For 13 crystals that contain iron we calculated the Debye temperature, bulk modulus and density with SevenNet-l3i5 in SevenNet, and the table collects those values. The mean atomic mass isn't something we calculated. It follows directly from the formula.

<table>
<tr><th>crystal</th><th>elastic Debye temperature (K)</th><th>bulk modulus (GPa)</th><th>mean atomic mass (u)</th><th>density (g/cm³)</th></tr>
<tr><td>FeNiIr2 (P4/mmm)</td><td>348.70</td><td>260</td><td>125</td><td>16.32</td></tr>
<tr><td>Fe2Co5NiPt8 (I-42m)</td><td>258.37</td><td>227</td><td>127</td><td>15.87</td></tr>
<tr><td>FeNiPt2 (P2/m)</td><td>297.71</td><td>240</td><td>126</td><td>15.16</td></tr>
<tr><td>Fe2Co3Pt3 (P4mm)</td><td>332.84</td><td>221</td><td>109</td><td>14.22</td></tr>
<tr><td>FeCoNiPt (Pmmm)</td><td>367.10</td><td>203</td><td>92</td><td>12.48</td></tr>
<tr><td>VFeIrGe (F-43m)</td><td>292.20</td><td>197</td><td>93</td><td>11.66</td></tr>
<tr><td>Fe3W (Fm-3m)</td><td>356.56</td><td>240</td><td>88</td><td>11.57</td></tr>
<tr><td>FeCu3 (P4/mmm)</td><td>344.00</td><td>186</td><td>62</td><td>8.56</td></tr>
<tr><td>FeCoSn2 (P6/mmm)</td><td>278.44</td><td>113</td><td>88</td><td>8.31</td></tr>
<tr><td>Mn3FeCo4P4 (Pm)</td><td>444.77</td><td>142</td><td>48</td><td>7.17</td></tr>
<tr><td>Fe3NiO4 (Pm-3m)</td><td>392.91</td><td>138</td><td>36</td><td>5.79</td></tr>
<tr><td>FeSi2 (P4/mmm)</td><td>509.65</td><td>194</td><td>37</td><td>4.94</td></tr>
<tr><td>Ti2FeNiO6 (R3)</td><td>445.52</td><td>168</td><td>31</td><td>4.79</td></tr>
</table>

For bulk modulus, the two ends are FeNiIr2 at 260 GPa and FeCoSn2 at 113 GPa. A crystal with a higher bulk modulus here usually also has a higher density, though it isn't a strict rule.

Against the trend, FeSi2 has a higher bulk modulus than FeCoSn2, 194 GPa against 113 GPa, and a density that is lower, 4.94 g/cm³ against 8.31 g/cm³. We can write down one more exception with Fe3W and Fe2Co3Pt3. The bulk modulus is higher for Fe3W, 240 GPa compared with 221 GPa for Fe2Co3Pt3. For density, though, the value of Fe3W, 11.57 g/cm³, is lower than the value of Fe2Co3Pt3, 14.22 g/cm³. If you look at VFeIrGe and FeSi2, the bulk modulus is close, 197 GPa versus 194 GPa, but the density is 11.66 g/cm³ versus 4.94 g/cm³, which is a clear difference. Take the 4 crystals that contain platinum. Their mean bulk modulus is 223 GPa. For the remaining crystals it's 182 GPa. These calculations do not settle whether the crystals can be made. Some of them have only ever existed on paper.